Band gap, transverse speed of sound and elastic constant C44 of crystals that contain calcium

We calculated the band gap, transverse speed of sound and elastic constant C44 of 7 crystals that contain calcium with PBEsol, using the unnamed plane-wave code. The table collects the results. Unlike the other columns, the mean atomic mass is taken from the formula alone.

| crystal | band gap (eV) | mean atomic mass (u) | transverse speed of sound (km/s) | C44 (GPa) |
|---|---|---|---|---|
| CaRu2O6 (P-31m) | 0.00 | 37.6 | 2.928 | 42 |
| CaLi2 (P6_3/mmc) | 0.00 | 18.0 | 2.765 | 7 |
| CaCuN (P6_3/mmc) | 0.00 | 39.2 | 3.252 | 53 |
| CaGaInTe4 (I-4) | 0.66 | 105.0 | 1.396 | 12 |
| SrCaO2 (P-3m1) | 3.01 | 39.9 | 3.428 | 37 |
| SrCaHf2O6 (Fm-3m) | 3.68 | 58.1 | 3.751 | 75 |
| Ca2ClF3 (R3m) | 5.96 | 28.8 | 2.859 | 19 |

Crystals with a higher elastic constant C44 mostly have a higher transverse speed of sound too. SrCaO2 and CaRu2O6 are one counterexample. The elastic constant C44 of CaRu2O6 (42 GPa) is higher than that of SrCaO2 (37 GPa), but the transverse speed of sound of CaRu2O6 (2.928 km/s) is lower than that of SrCaO2 (3.428 km/s). Averaged over the 3 crystals that contain oxygen, the elastic constant C44 is 51 GPa. Over the remaining ones it is 23 GPa. The elastic constant C44 ranges from 7 GPa for CaLi2 up to 75 GPa for SrCaHf2O6.